We calculate the longitudinal speed of sound, band gap, bulk modulus and maximum zone-centre phonon frequency without LO shift of 9 crystals of space group Amm2 with GFN1-xTB, running tblite, and collect the results in this table.

```json
[
  {"crystal": "GeSnC14", "longitudinal speed of sound (km/s)": 11.646, "band gap (eV)": 3.50, "bulk modulus (GPa)": 374, "max. phonon at Γ, no LO shift (cm⁻¹)": 1234.56},
  {"crystal": "B4BiP3", "longitudinal speed of sound (km/s)": 7.322, "band gap (eV)": 0.68, "bulk modulus (GPa)": 139, "max. phonon at Γ, no LO shift (cm⁻¹)": 780.48},
  {"crystal": "HfSi3C4", "longitudinal speed of sound (km/s)": 7.193, "band gap (eV)": 1.24, "bulk modulus (GPa)": 167, "max. phonon at Γ, no LO shift (cm⁻¹)": 767.69},
  {"crystal": "B4AsP3", "longitudinal speed of sound (km/s)": 9.719, "band gap (eV)": 1.83, "bulk modulus (GPa)": 160, "max. phonon at Γ, no LO shift (cm⁻¹)": 761.94},
  {"crystal": "ZrSi3C4", "longitudinal speed of sound (km/s)": 8.452, "band gap (eV)": 1.22, "bulk modulus (GPa)": 173, "max. phonon at Γ, no LO shift (cm⁻¹)": 745.39},
  {"crystal": "TiSi3C4", "longitudinal speed of sound (km/s)": 9.700, "band gap (eV)": 0.96, "bulk modulus (GPa)": 183, "max. phonon at Γ, no LO shift (cm⁻¹)": 734.18},
  {"crystal": "Si7Sn", "longitudinal speed of sound (km/s)": 6.825, "band gap (eV)": 0.00, "bulk modulus (GPa)": 80, "max. phonon at Γ, no LO shift (cm⁻¹)": 459.34},
  {"crystal": "TaSi3Ge4", "longitudinal speed of sound (km/s)": 4.486, "band gap (eV)": 0.00, "bulk modulus (GPa)": 77, "max. phonon at Γ, no LO shift (cm⁻¹)": 340.87},
  {"crystal": "SiGe7", "longitudinal speed of sound (km/s)": 4.777, "band gap (eV)": 0.00, "bulk modulus (GPa)": 66, "max. phonon at Γ, no LO shift (cm⁻¹)": 310.00}
]
```

- The table's highest longitudinal speed of sound belongs to GeSnC14 (11.646 km/s), its lowest to TaSi3Ge4 (4.486 km/s).
- Crystals with a higher longitudinal speed of sound mostly have a larger band gap as well.
- The tendency does not hold for TiSi3C4 and HfSi3C4. Although TiSi3C4 has a higher longitudinal speed of sound (9.700 km/s, against 7.193 km/s for HfSi3C4), its band gap of 0.96 eV is smaller than the 1.24 eV of HfSi3C4.